# Results for crystals of three elements: elastic constant C12, birefringence and static permittivity

This section reports elastic constant C12, birefringence and static permittivity of 14 crystals of three elements, computed with PBEsol in VASP 6.6.1.

| crystal | C12 (GPa) | birefringence, extraordinary less ordinary index | static relative permittivity |
|---|---|---|---|
| HfSnO4 (P-42_1m) | 180.1 | 0.12 | 18.16 |
| CsNbF6 (R-3) | 3.6 | 0.02 | 6.45 |
| SrWO4 (I4_1/a) | 64.7 | 0.02 | 9.41 |
| Li8SnO6 (P6_3cm) | 55.5 | 0.01 | 9.16 |
| BeSO4 (I-4) | −22.4 | 0.01 | 4.36 |
| ZnAl2Se4 (I-4) | 30.2 | 0.01 | 9.22 |
| LiBiF6 (R-3) | −2.0 | 0.01 | 6.09 |
| RbClO4 (P4_2/nmc) | 9.9 | 0.00 | 5.37 |
| LiGaC (half-Heusler) | 22.5 | 0.00 | 14.75 |
| Ca2OsH6 (Fm-3m) | 29.6 | 0.00 | 11.15 |
| BaLiH3 (cubic perovskite) | 14.8 | 0.00 | 13.57 |
| NbAg3S4 (P-43m) | 11.5 | 0.00 | 5.60 |
| AlAgO2 (R-3m) | 85.9 | −0.17 | 10.62 |
| TlNO3 (R3m) | 20.9 | −0.32 | 10.44 |

At the upper end of the elastic constant C12 range is HfSnO4 with 180.1 GPa. At the lower end is BeSO4 with −22.4 GPa. There is a tendency for the elastic constant C12 to be higher in crystals whose static permittivity is higher, with some exceptions. The tendency does not hold for BaLiH3 compared with Li8SnO6. With a higher static permittivity (13.57, against 9.16 for Li8SnO6), BaLiH3 has a lower elastic constant C12, 14.8 GPa against 55.5 GPa.